# Computed formation energy and volume per atom of selected crystals of space group I4/mmm that contain nickel

We calculated the formation energy and volume per atom of 9 crystals of space group I4/mmm that contain nickel with SevenNet-l3i5, using SevenNet. The results are collected in the table.

```
crystal	formation energy (eV/atom)	volume per atom (Å³)
CoNi3Si8	-0.40	13.15
KNi2Se2	-0.54	20.43
VNi3	-0.26	11.15
TaIn2Ni	0.23	18.17
NbNi3	-0.30	12.42
MnNi3	-0.10	11.21
TaAl2Ni	-0.20	15.10
YNi2P2	-1.04	14.11
TaGa2Ni	-0.07	15.24
```

In this table, the formation energy and the volume per atom show no clear relation. Along TaAl2Ni 15.10 Å³, TaGa2Ni 15.24 Å³, TaIn2Ni 18.17 Å³, where only one element moves down its group, the volume per atom rises step by step.